# Table of electron affinity and mean nearest-neighbour distance for films with (100) faces

Listed here are 15 films with (100) faces and their electron affinity and mean nearest-neighbour distance, each value calculated by GPAW with PBE.

```
crystal           crystal structure    film  electron affinity (eV)  mean nearest-neighbour distance (Å)
BaClF(100)                   P4/nmm  11.1 Å                     1.2                                 2.80
K4NaCl5(100)                   C2/m   6.4 Å                     2.0                                 2.87
Na2HgO2(100)                 I4/mmm   6.9 Å                     2.3                                 2.07
HfO2(100)                    Pca2_1   7.9 Å                     3.0                                 2.01
Al2Ga2InSb5(100)               Imm2   4.5 Å                     3.8                                 2.66
Na3PSe4(100)                P-42_1c  14.7 Å                     4.0                                 2.51
Al2GaP3(100)                  I-4m2   7.7 Å                     4.3                                 2.36
AlB2N3(100)                    Imm2   4.1 Å                     4.3                                 1.55
CdBiS2Br(100)                  C2/m  13.3 Å                     4.3                                 2.61
CaTa2O6(100)               P4_2/mnm   9.8 Å                     4.6                                 1.97
ZrTiO4(100)                    P2_1   9.9 Å                     4.7                                 1.95
AlGa2As3(100)                  Imm2   6.1 Å                     4.8                                 2.48
NbSi2BiO8(100)                I-4m2  10.3 Å                     4.8                                 1.74
TiO2(100)                    rutile  11.6 Å                     5.6                                 1.89
GeO2(100)                    rutile   4.5 Å                     6.1                                 1.84
```

A larger electron affinity generally goes with a smaller mean nearest-neighbour distance here, though not in every case. One exception: the electron affinity of AlGa2As3(100) is larger than that of AlB2N3(100), 4.8 eV against 4.3 eV, yet its mean nearest-neighbour distance, 2.48 Å, is larger than 1.55 Å. The largest mean nearest-neighbour distance belongs to K4NaCl5(100) (2.87 Å), the smallest mean nearest-neighbour distance to AlB2N3(100) (1.55 Å).